Volume per atom and minimum direct gap for crystals of four elements

The table gives volume per atom and minimum direct gap for 7 crystals of four elements, calculated with PBEsol+D3 in GPAW. Mean atomic mass is taken from the formula rather than calculated.

\begin{tabular}{lrrr}
\hline
crystal & mean atomic mass (u) & volume per atom (Å³) & minimum direct gap (eV) \\
\hline
Cs2CdPbF6 (Fm-3m) & 70 & 19.575 & 4.3 \\
CaLi2GeO4 (I-42m) & 24 & 10.729 & 4.3 \\
Cs2CdPbCl6 (Fm-3m) & 80 & 31.002 & 3.2 \\
Cs2CdPbBr6 (Fm-3m) & 106 & 35.668 & 2.5 \\
AlIn2AsP2 (Imm2) & 66 & 23.969 & 1.1 \\
Zn4Te2SeS (P-42m) & 78 & 23.447 & 1.0 \\
AlBAsN (P-6m2) & 32 & 15.953 & 0.6 \\
\hline
\end{tabular}

- Of the crystals listed, Cs2CdPbBr6 has the largest volume per atom (35.668 Å³). The smallest belongs to CaLi2GeO4 (10.729 Å³).
- The tendency is for the volume per atom to be larger in crystals whose mean atomic mass is higher.
- Cs2CdPbF6 and AlIn2AsP2 are an exception. The mean atomic mass of Cs2CdPbF6, 70 u, exceeds that of AlIn2AsP2, 66 u, yet the volume per atom of Cs2CdPbF6 is smaller: 19.575 Å³ against 23.969 Å³.
- Cs2CdPbF6 19.575 Å³, Cs2CdPbCl6 31.002 Å³, Cs2CdPbBr6 35.668 Å³: with one element going down the group, the volume per atom increases each time.
- Taking the 3 crystals that contain cadmium, the volume per atom averages 28.748 Å³, against 18.524 Å³ for the remainder.